Data set: mean nearest-neighbour distance, density and band gap of crystals of three elements

The data set covers 10 crystals of three elements. Their mean nearest-neighbour distance, density and band gap are computed values, from WC calculations run in ABINIT.

| crystal | structure | mean nearest-neighbour distance (Å) | density (g/cm³) | band gap (eV) |
|---|---|---|---|---|
| HfTaC2 | P4/mmm | 2.25 | 13.769 | 0.00 |
| Ga2RhRu | Heusler | 2.59 | 10.605 | 0.00 |
| Ga2CoRu | Heusler | 2.54 | 9.880 | 0.00 |
| LiGa2Ru | Heusler | 2.60 | 7.613 | 0.00 |
| CsHgBr3 | cubic perovskite | 3.00 | 5.591 | 0.00 |
| Cs2PdI6 | Fm-3m | 2.98 | 5.386 | 0.00 |
| SrZrO3 | cubic perovskite | 2.24 | 5.350 | 3.31 |
| SrTiO3 | cubic perovskite | 2.11 | 5.160 | 1.84 |
| CsPbI3 | cubic perovskite | 3.40 | 4.835 | 1.22 |
| MgBe2N2 | P-3m1 | 1.85 | 3.076 | 4.04 |

On the whole, density and band gap move in opposite directions: where the density is higher, the band gap tends to be smaller. One counter-example is SrZrO3, whose density of 5.350 g/cm³ is higher than the 4.835 g/cm³ of CsPbI3. Even so, its band gap is larger, at 3.31 eV compared with 1.22 eV. Taking only the 3 crystals that contain gallium, the mean density comes to 9.366 g/cm³. The other crystals give a mean of 6.167 g/cm³. Cs2PdI6 (5.386 g/cm³) and SrZrO3 (5.350 g/cm³) are almost matched in density, yet their band gap differs noticeably, at 0.00 eV and 3.31 eV respectively.